# Band gap and mean nearest-neighbour distance for sheets that contain sulfur

The table lists 15 sheets that contain sulfur with their band gap and mean nearest-neighbour distance, calculated with LDA in GPAW.

\begin{tabular}{lrrr}
\hline
crystal & form & band gap (eV) & mean nearest-neighbour distance (Å) \\
\hline
GaSBr & single layer & 1.3 & 2.4350 \\
PtS2 & 2 layers & 0.7 & 2.3634 \\
Sc2GeTe2S2 & single layer & 0.0 & 2.6158 \\
Nb2CS2 & 3 layers & 0.0 & 2.3064 \\
SnS2 & 3 layers & 1.2 & 2.5525 \\
B4SeC2S & single layer & 0.7 & 1.7013 \\
TaS2 & turned 180°, S over S & 0.0 & 2.4421 \\
WSeS & parallel, S over a hollow & 1.0 & 2.4270 \\
Ti3Te2Se3S & single layer & 0.0 & 2.4979 \\
Bi3SbS6 & single layer & 0.8 & 2.6921 \\
LuSBr & single layer & 2.6 & 2.6395 \\
HfW2MoSe4S4 & single layer & 0.0 & 2.4382 \\
ReWS4 & single layer & 0.0 & 2.3660 \\
ZrTiSe2S2 & single layer & 0.0 & 2.4615 \\
GaTlSeS & single layer & 0.5 & 2.4919 \\
\hline
\end{tabular}

The band gap does not follow the mean nearest-neighbour distance in any clear way here.